### The distance to the site's neighbours and maximum gap near the Fermi level of point defects in crystals that contain titanium compared

In the table that follows, each of 8 point defects in crystals that contain titanium is listed with its distance to the site's neighbours and maximum gap near the Fermi level, as calculated in CP2K with PBEsol.

```
crystal    crystal structure                                            defect  mean distance to neighbours (Å)  max. gap near the Fermi level (eV)
HfTiO4                Pmc2_1                                           6.25% N                            1.885                                1.34
HfTi3O8                   Cm                                           12.5% N                            1.924                                0.61
Ti2Si3C5                 R3m                                             20% N                            1.952                                0.58
BaSrTi2O6               I4mm                        Sb-doped, cell of 30 atoms                            2.025                                2.00
TiO2                  P2_1/c                        Zr-doped, cell of 24 atoms                            2.115                                2.34
HfTiPb2O6               Pmm2                                           8.33% F                            2.122                                2.28
TiSiC2                P6_3mc                                          12.5% Sb                            2.132                                0.95
TiNiSn                 I-4m2  25% Nb, +0.75% biaxial strain in the (001) plane                            2.565                                0.57
```

The distance to the site's neighbours is largest for TiNiSn with 25% Nb, at 2.565 Å, and smallest for HfTiO4 with 6.25% N, at 1.885 Å. If we compare the maximum gap near the Fermi level with the distance to the site's neighbours, no clear pattern emerges from these crystals. Although the maximum gap near the Fermi level of Ti2Si3C5 with 20% N (0.58 eV) is close to that of TiNiSn with 25% Nb (0.57 eV), the two crystals differ clearly in distance to the site's neighbours, with 1.952 Å and 2.565 Å.